Calculated values of mean nearest-neighbour distance and minimum direct gap for crystals of two elements

We calculated the mean nearest-neighbour distance and minimum direct gap of 9 crystals of two elements with LAK, running VASP 6.6.1, and the values are set out in the table below.

| crystal | structure | mean nearest-neighbour distance (Å) | minimum direct gap (eV) |
|---|---|---|---|
| Si7Sn | Amm2 | 2.39 | 0.84 |
| CaF2 | fluorite | 2.35 | 7.95 |
| Rb2O | antifluorite | 2.94 | 2.28 |
| PbSe | rock salt | 3.15 | 1.16 |
| LaP | rock salt | 3.06 | 0.68 |
| SiO2 | P3_221 | 1.61 | 6.83 |
| GeC | P3m1 | 2.00 | 3.67 |
| SiC7 | P-43m | 1.64 | 3.66 |
| In2O3 | R-3c | 2.15 | 1.95 |

- Where the mean nearest-neighbour distance was larger, the minimum direct gap was mostly smaller.
- An exception was found in CaF2 and SiC7. Although the mean nearest-neighbour distance was larger for CaF2 (2.35 Å) than for SiC7 (1.64 Å), the minimum direct gap of CaF2 was larger: 7.95 eV against 3.66 eV.
- For SiO2 and SiC7, the mean nearest-neighbour distance was almost the same (1.61 Å and 1.64 Å), while the minimum direct gap was not (6.83 eV and 3.66 eV).